This entry collects calculated values of the substitution energy and distance to the site's neighbours for 12 point defects in crystals that contain indium. All calculations were carried out in the unnamed plane-wave code at the LDA level.

| crystal | crystal structure | defect | substitution energy (eV) | mean distance to neighbours (Å) |
|---|---|---|---|---|
| InGaZnO4 | R3m | Cd-doped, cell of 28 atoms | 4.03 | 2.1055 |
| YIn3N4 | Pm-3m | C-doped, cell of 32 atoms | 3.73 | 2.3448 |
| InN | wurtzite | Hg-doped, cell of 36 atoms | 3.33 | 2.2422 |
| Al2GaInTeSe3 | – | Pb-doped, sheet, cell of 32 atoms | 1.86 | 2.7819 |
| ScAlGaInO6 | R3 | Zr-doped, cell of 40 atoms | 1.83 | 2.1124 |
| Sc3In2N5 | R-3m | Cd-doped, cell of 30 atoms | 1.63 | 2.3604 |
| AlGaInAs3 | Cm | Pb-doped, cell of 36 atoms | 1.63 | 2.7187 |
| InPS4 | I-4 | Sn-doped, cell of 30 atoms | 1.46 | 2.3851 |
| GaIn3SbP3 | R3m | Sn-doped, cell of 32 atoms | 1.00 | 2.6278 |
| Ga3InSb4 | R3m | Hg-doped, cell of 32 atoms | 0.63 | 2.7130 |
| GaInAs2 | P3m1 | Zn-doped, cell of 32 atoms | 0.16 | 2.3967 |
| In | fcc | Hg-doped, cell of 27 atoms | −0.02 | 3.2449 |

With 3.2449 Å, Hg-doped In shows the largest distance to the site's neighbours of the set, while Cd-doped InGaZnO4, with 2.1055 Å, shows the smallest. Crystals with a larger distance to the site's neighbours tend, on the whole, to have a lower substitution energy. One departure from this pattern concerns Pb-doped Al2GaInTeSe3 and Sn-doped InPS4. The distance to the site's neighbours of Pb-doped Al2GaInTeSe3 is larger (2.7819 Å against 2.3851 Å), while its substitution energy is higher (1.86 eV against 1.46 eV). For C-doped YIn3N4 and Cd-doped Sc3In2N5 the distance to the site's neighbours is nearly identical (2.3448 Å and 2.3604 Å), while the substitution energy differs noticeably (3.73 eV and 1.63 eV). These are neutral defects. Their energies are referenced to atoms exchanged with the pure elements.